This table gives the band gaps of 10 crystals of 5 elements. The figures were calculated, using HSE06 within VASP 6.6.1. The crystal structures had been relaxed beforehand with a different method, LDA. We include the mean atomic mass for comparison, but it is derived from the formula rather than from the calculations.

| crystal | band gap (eV) | mean atomic mass (u) |
|---|---|---|
| Ca2ZrTiS2O4 (I4mm) | 3.5 | 34.7 |
| ScAlGaInO6 (R3) | 5.2 | 35.2 |
| SrCaZnWO6 (Pc) | 4.4 | 47.3 |
| Ba2ScGaO4F2 (I4/mmm) | 5.3 | 49.1 |
| Sr2ZrHfS4O2 (C2/m) | 1.7 | 60.5 |
| Al3Ga5Sb3As2N3 (P3m1) | 0.0 | 61.7 |
| AlGa3B2Sb5As (Cm) | 0.4 | 78.5 |
| Al2Ga3BSb5As (Cm) | 0.8 | 79.8 |
| Cd2Hg3PbSe3S3 (P31m) | 1.2 | 113.9 |
| CdHg3Pb2Se3S3 (P31m) | 0.2 | 121.8 |

For the band gap, the extremes are Ba2ScGaO4F2 (5.3 eV) and Al3Ga5Sb3As2N3 (0.0 eV), the former being the largest and the latter the smallest. There is a tendency, rather than a strict rule, for a higher mean atomic mass to accompany a smaller band gap. Compare Ba2ScGaO4F2 with Ca2ZrTiS2O4. The mean atomic mass is 49.1 u for Ba2ScGaO4F2 and 34.7 u for Ca2ZrTiS2O4, so Ba2ScGaO4F2 has the higher mean atomic mass, but its band gap is larger: 5.3 eV against 3.5 eV. If we separate out the 5 crystals that contain oxygen, their mean band gap comes to 4.0 eV, compared with 0.5 eV for the rest.